I calculated the minimum direct gap, electron affinity, mean nearest-neighbour distance and ionisation energy of 12 sheets that contain indium with r2SCAN+D3(BJ), using VASP 6.6.1, and the values are collected in the table below.

| crystal | form | minimum direct gap (eV) | electron affinity (eV) | mean nearest-neighbour distance (Å) | ionisation energy (eV) |
|---|---|---|---|---|---|
| InTe | 2 layers | 1.45 | 3.897 | 2.815 | 5.30 |
| In2Te5 | single layer | 1.58 | 3.853 | 2.812 | 5.21 |
| InBr3 | 3 layers | 3.34 | 4.307 | 2.692 | 7.53 |
| InSe | 4 layers | 1.80 | 3.988 | 2.670 | 5.66 |
| In6Te2Se3S | single layer | 2.01 | 4.112 | 2.650 | 6.04 |
| GaIn5Te3Se3 | single layer | 1.97 | 3.942 | 2.637 | 5.84 |
| InSbS | 4 layers | 1.57 | 3.838 | 2.625 | 5.28 |
| In6Se5S | single layer | 2.14 | 4.200 | 2.614 | 6.27 |
| Ga2In4TeSe5 | 2 layers | 1.37 | 4.365 | 2.583 | 5.69 |
| In2S3 | single layer | 1.63 | 5.753 | 2.573 | 7.21 |
| InSb2S4Cl | 2 layers | 1.86 | 4.258 | 2.530 | 6.11 |
| InS | 2 layers | 1.89 | 4.486 | 2.521 | 6.35 |

Of all the crystals here, InBr3 has the highest ionisation energy, 7.53 eV, and In2Te5 the lowest ionisation energy, 5.21 eV. Where the ionisation energy is higher, the electron affinity is mostly larger as well. I'd point out In6Se5S and Ga2In4TeSe5 as a counterexample. In6Se5S has an ionisation energy of 6.27 eV and Ga2In4TeSe5 one of 5.69 eV, while their electron affinities are 4.200 eV and 4.365 eV, so the electron affinity of In6Se5S is smaller. The 5 crystals that contain tellurium have a mean ionisation energy of 5.62 eV. For the others it is 6.34 eV.